Table of density of states near the Fermi level, net spin moment per atom and work function: films with (110) faces that contain copper

For 10 films with (110) faces that contain copper, the density of states near the Fermi level, net spin moment per atom and work function were calculated with PBEsol, using the unnamed plane-wave code. The values are collected below.

| crystal | crystal structure | film | DOS within 0.2 eV of the Fermi level (states/eV per atom) | net moment per atom (μB) | work function (eV) |
|---|---|---|---|---|---|
| ErYCu2(110) | Heusler | 4.8 Å | 2.2 | 0.60 | 2.984 |
| CoCu2(110) | I4/mmm | 5.2 Å | 1.0 | 0.59 | 4.705 |
| AlCoCu(110) | I4mm | 6.0 Å | 1.0 | 0.28 | 4.814 |
| Ni5Cu2Pd3(110) | – | 9 Å, Cu at the surface | 1.6 | 0.41 | 4.855 |
| CoNiCu(110) | I4mm | 3.5 Å | 1.1 | 0.80 | 4.901 |
| Al6Co5Ni4Cu5(110) | – | 10 Å, Ni at the surface | 0.9 | 0.26 | 4.959 |
| Al6Ni5Cu4Ru5(110) | – | 10 Å, Cu at the surface | 0.8 | 0.02 | 4.975 |
| MnCo2Ni2CuPt2(110) | – | 8 Å, Cu at the surface | 1.1 | 1.12 | 5.149 |
| Mg3CuO4(110) | – | 12 Å, Cu at the surface | 0.4 | 0.09 | 5.987 |
| NiCuO4(110) | Imma | 7.9 Å | 0.6 | 0.10 | 6.708 |

The net spin moment per atom ranges from 0.02 μB for Al6Ni5Cu4Ru5(110) up to 1.12 μB for MnCo2Ni2CuPt2(110). On the whole, the net spin moment per atom rises with the density of states near the Fermi level: where the density of states near the Fermi level is higher, the net spin moment per atom tends to be larger too. Compare ErYCu2(110) and MnCo2Ni2CuPt2(110): the density of states near the Fermi level is 2.2 states/eV per atom for ErYCu2(110) and 1.1 states/eV per atom for MnCo2Ni2CuPt2(110), while the net spin moment per atom is 0.60 μB and 1.12 μB. So here the higher density of states near the Fermi level goes with the smaller net spin moment per atom. Split by whether they contain cobalt, the crystals give mean net spin moments per atom of 0.61 μB (the 5 that do) and 0.24 μB (the rest).